Calculated values of elastic constant C12, elastic constant C13, elastic constant C44 and volume per atom are given for 9 crystals that contain magnesium. All calculations were carried out in VASP at the PBEsol level.

| crystal | C12 (GPa) | C13 (GPa) | C44 (GPa) | volume per atom (Å³) |
|---|---|---|---|---|
| Mg2TiSnO6 (R3) | 132.2 | 88.3 | 73.32 | 10.78 |
| MgCdO2 (P-4m2) | 64.4 | 103.9 | 44.82 | 13.93 |
| Mg3Zn2Se5 (I4/mmm) | 40.5 | 41.0 | 41.38 | 19.50 |
| MgPb2Se3 (P-3m1) | 36.3 | 44.0 | 40.69 | 25.72 |
| Mg3As2 (P-3m1) | 48.5 | 29.9 | 27.05 | 21.01 |
| Mg2Cd3Se5 (I-4m2) | 31.9 | 44.4 | 21.93 | 27.37 |
| Mg4Se3S (P3m1) | 42.9 | 37.4 | 14.28 | 25.19 |
| MgSiSbN (P3m1) | 41.6 | 27.0 | 11.97 | 19.58 |
| MgInBi (P4/nmm) | 36.6 | 17.8 | 2.65 | 27.89 |

For most crystals in the table, a larger volume per atom is accompanied by a lower elastic constant C12. One deviation is found for Mg3As2 and Mg3Zn2Se5. The volume per atom is 21.01 Å³ for Mg3As2 and 19.50 Å³ for Mg3Zn2Se5, while the elastic constant C12 is 48.5 GPa and 40.5 GPa, so the elastic constant C12 of Mg3As2 is higher despite its larger volume per atom. The volume per atom ranges from 10.78 Å³ for Mg2TiSnO6 to 27.89 Å³ for MgInBi.